Calculations with rev-vdW-DF2 in VASP gave the formation energy and volume per atom of 15 crystals that contain oxygen, which are collected in the table below.

<table>
<tr><th>crystal</th><th>formation energy (eV/atom)</th><th>volume per atom (Å³)</th></tr>
<tr><td>AlCoBi2O6 (Pmm2)</td><td>−1.71</td><td>12.737</td></tr>
<tr><td>Cu2SO4 (P2/c)</td><td>−0.89</td><td>13.017</td></tr>
<tr><td>Ca3SO6 (P2_1/m)</td><td>−2.63</td><td>13.492</td></tr>
<tr><td>In2CdSnO6 (P-3m1)</td><td>−1.48</td><td>13.686</td></tr>
<tr><td>YAuO2 (P4mm)</td><td>−1.66</td><td>14.070</td></tr>
<tr><td>Si6O (P-31m)</td><td>0.29</td><td>14.134</td></tr>
<tr><td>ZnSnO2 (Cm)</td><td>−1.37</td><td>14.637</td></tr>
<tr><td>AgCNO (P2_1/m)</td><td>−0.29</td><td>14.947</td></tr>
<tr><td>ZnGeO2 (Pmma)</td><td>−1.14</td><td>15.532</td></tr>
<tr><td>CuPbO2 (P4/nmm)</td><td>−0.87</td><td>15.916</td></tr>
<tr><td>SO2 (Aea2)</td><td>−1.18</td><td>17.269</td></tr>
<tr><td>CdSn7O8 (Cm)</td><td>−1.28</td><td>17.369</td></tr>
<tr><td>PbO (rock salt)</td><td>−1.10</td><td>17.837</td></tr>
<tr><td>BaO (rock salt)</td><td>−2.78</td><td>21.107</td></tr>
<tr><td>La4SnPb3O4 (I4mm)</td><td>−2.29</td><td>23.798</td></tr>
</table>

Of the crystals in the table, Si6O had the highest formation energy, at 0.29 eV/atom, and BaO the lowest, at −2.78 eV/atom. Across these crystals, the volume per atom varied without any evident pattern with respect to the formation energy.